Mean nearest-neighbour distance, electron affinity and surface energy of films that contain oxygen

We calculated mean nearest-neighbour distance, electron affinity and surface energy for 9 films that contain oxygen with PBEsol, using Quantum ESPRESSO 7.5. The table gives the results.

```
crystal        crystal structure    film  mean nearest-neighbour distance (Å)  electron affinity (eV)  surface energy (J/m²)
RbAuO(110)                I4/mmm  20.9 Å                                 2.28                     1.8                   0.20
LiSiNO(100)               Pca2_1  10.4 Å                                 1.70                     2.4                   1.67
LiMoO2(11-20)               R-3m   5.5 Å                                 1.96                     3.0                   1.55
Al2Ge2O7(001)               C2/c   4.6 Å                                 1.70                     3.3                   1.44
RbKCu2O4(010)               Amm2  11.7 Å                                 2.03                     3.4                   0.24
MgZn3O4(010)                  Cm   4.9 Å                                 1.90                     3.9                   1.17
ZrSiO4(110)                F-43m   5.8 Å                                 1.67                     4.2                   1.41
GaPN2O(010)                   Cm   8.8 Å                                 1.64                     4.4                   2.13
GeSnO4(100)                 Cmmm  12.9 Å                                 1.91                     7.2                   1.16
```

Of the crystals listed, GaPN2O(010) has the highest surface energy (2.13 J/m²) and RbAuO(110) the lowest surface energy (0.20 J/m²). In most cases, the surface energy decreases as the mean nearest-neighbour distance increases. The trend does not hold for LiMoO2(11-20) and MgZn3O4(010). With 1.96 Å against 1.90 Å, the mean nearest-neighbour distance of LiMoO2(11-20) is larger, while its surface energy, 1.55 J/m² against 1.17 J/m², is higher.